# Surface energy and density of states near the Fermi level for a set of films with (110) faces that contain mercury

Listed below are the surface energy and density of states near the Fermi level of 8 films with (110) faces that contain mercury. None of the values is taken from experiment: each was calculated with PBEsol, with Quantum ESPRESSO 7.5 used for the runs.

| crystal | crystal structure | film | surface energy (J/m²) | DOS within 0.2 eV of the Fermi level (states/eV per atom) |
|---|---|---|---|---|
| Ti2HgSn(110) | Pmmm | 4.8 Å | 1.238 | 1.3 |
| HgRu2Si(110) | P4/mmm | 6.2 Å | 1.737 | 1.1 |
| BaHg(110) | CsCl type | 14.4 Å | 0.496 | 0.8 |
| CaHg(110) | CsCl type | 7.9 Å | 0.696 | 0.7 |
| Na2HgSn(110) | F-43m | 7.6 Å | 0.385 | 0.3 |
| ZnCu2Hg(110) | Pmmm | 6.4 Å | 1.052 | 0.3 |
| Hg(110) | I4/mmm | 13.4 Å | 0.275 | 0.2 |
| MgHgS2(110) | P4/mmm | 5.3 Å | 0.338 | 0.2 |

Crystals with a higher density of states near the Fermi level are generally found to have a higher surface energy as well, although the trend is not followed in every case. The trend does not hold for BaHg(110) and ZnCu2Hg(110): although BaHg(110) has the higher density of states near the Fermi level of the two (0.8 states/eV per atom against 0.3 states/eV per atom), its surface energy of 0.496 J/m² is lower than the 1.052 J/m² of ZnCu2Hg(110). Of the crystals listed, HgRu2Si(110) has the highest surface energy (1.737 J/m²), while Hg(110) has the lowest surface energy (0.275 J/m²).